For 9 crystals that contain aluminium, the minimum optical phonon frequency, maximum zone-centre phonon frequency without LO shift and mean nearest-neighbour distance were computed at the WC level with SIESTA. The table gives the results.

| crystal | structure | min. optical phonon at Γ (cm⁻¹) | max. phonon at Γ, no LO shift (cm⁻¹) | mean nearest-neighbour distance (Å) |
|---|---|---|---|---|
| AlCuNF | P3m1 | -47.3 | 783.5 | 1.8577 |
| Al3Cd | P-6m2 | 52.2 | 308.8 | 2.8520 |
| AlAs | wurtzite | 67.8 | 358.3 | 2.4708 |
| Al3Ag | P-6m2 | 89.4 | 323.2 | 2.8037 |
| TaNbAl6 | Cmmm | 145.1 | 401.8 | 2.7089 |
| Al2CoCu | P4/mmm | 156.4 | 363.9 | 2.4874 |
| LiAl2Pd | Heusler | 195.7 | 448.5 | 2.6337 |
| TiAl3 | Cu3Au type | 261.6 | 355.3 | 2.8002 |
| AlB2 | P6/mmm | 305.9 | 1002.5 | 1.9606 |

The mean nearest-neighbour distance spans from 1.8577 Å for AlCuNF to 2.8520 Å for Al3Cd. Crystals with a larger mean nearest-neighbour distance mostly have a lower maximum zone-centre phonon frequency without LO shift. TaNbAl6 and AlAs go against this tendency. TaNbAl6 has the larger mean nearest-neighbour distance (2.7089 Å against 2.4708 Å), yet its maximum zone-centre phonon frequency without LO shift, 401.8 cm⁻¹, is higher than that of AlAs, 358.3 cm⁻¹. A negative value in the phonon table marks an imaginary frequency. The structure with that frequency is not stable in this form.